# Minimum direct gap and effective electron mass across crystals of space group P3m1

For 10 crystals of space group P3m1, the minimum direct gap and effective electron mass were calculated with LDA (VWN). The calculations were run in FLEUR, and the results are collected in the table below. Before these calculations, all structures were relaxed with PBE. Unlike the other columns, the mean atomic mass comes from the formula alone.

```json
[
  {"crystal": "Zn2SeS", "mean atomic mass (u)": 60.45, "minimum direct gap (eV)": 1.14, "electron mass (mₑ)": 0.12},
  {"crystal": "Zn5HgS6", "mean atomic mass (u)": 59.99, "minimum direct gap (eV)": 0.66, "electron mass (mₑ)": 0.12},
  {"crystal": "Zn5PbS6", "mean atomic mass (u)": 60.54, "minimum direct gap (eV)": 1.21, "electron mass (mₑ)": 0.92},
  {"crystal": "LaY2ScO6", "mean atomic mass (u)": 45.77, "minimum direct gap (eV)": 3.60, "electron mass (mₑ)": 1.27},
  {"crystal": "YAlInN3", "mean atomic mass (u)": 45.45, "minimum direct gap (eV)": 1.87, "electron mass (mₑ)": 0.42},
  {"crystal": "Cd3SnSe2S2", "mean atomic mass (u)": 84.75, "minimum direct gap (eV)": 0.67, "electron mass (mₑ)": 0.19},
  {"crystal": "ScAlAs2", "mean atomic mass (u)": 55.45, "minimum direct gap (eV)": 1.54, "electron mass (mₑ)": 0.73},
  {"crystal": "YAlGaN3", "mean atomic mass (u)": 37.94, "minimum direct gap (eV)": 1.49, "electron mass (mₑ)": 0.38},
  {"crystal": "BaAlSiH", "mean atomic mass (u)": 48.35, "minimum direct gap (eV)": 1.14, "electron mass (mₑ)": 0.28},
  {"crystal": "LaLu2ScO6", "mean atomic mass (u)": 62.98, "minimum direct gap (eV)": 3.61, "electron mass (mₑ)": 1.29}
]
```

The table shows a tendency for the effective electron mass to grow as the minimum direct gap grows. The tendency does not hold for YAlInN3 and Zn5PbS6. Of the two, YAlInN3 has the larger minimum direct gap, at 1.87 eV compared with 1.21 eV. Its effective electron mass, however, is smaller: 0.42 mₑ compared with 0.92 mₑ. The 3 crystals that contain scandium have a mean effective electron mass of 1.10 mₑ. For the others, the mean is 0.35 mₑ.